Outward shift of the neighbours and maximum shift of a host atom of lithium vacancies in crystals that contain chlorine

For 6 lithium vacancies in crystals that contain chlorine, outward shift of the neighbours and maximum shift of a host atom as calculated with PBEsol using GPAW.

```
crystal     crystal structure                                                                                       defect  mean outward shift of neighbours (Å)  max. shift of a host atom (Å)
NaLiCl2                P4/mmm                                                                 Li vacancy, cell of 31 atoms                                   0.2                           0.27
LiAg2BrCl2               P3m1                                                                 Li vacancy, cell of 23 atoms                                   0.1                           0.12
Li4BrCl3                 C2/m  Li vacancy (next to 1 Br and 5 Cl), +3% biaxial strain in the (001) plane, cell of 31 atoms                                   0.1                           0.19
Li6BrCl5                 P2/m                                                   Li vacancy (site 4 of 4), cell of 23 atoms                                   0.1                           0.21
LiCl                rock salt                                                                 Li vacancy, cell of 31 atoms                                   0.1                           0.07
Li5BrCl4                 Immm                                                   Li vacancy (site 3 of 3), cell of 29 atoms                                   0.0                           0.11
```

Maximum shift of a host atom is largest for the Li vacancy in NaLiCl2 (0.27 Å) and smallest for the Li vacancy in LiCl (0.07 Å). Mostly, a crystal with a larger maximum shift of a host atom also has a larger outward shift of the neighbours. An exception is the Li vacancy in Li5BrCl4: its maximum shift of a host atom is larger than that of the Li vacancy in LiCl (0.11 Å against 0.07 Å), yet its outward shift of the neighbours is smaller (0.0 Å against 0.1 Å).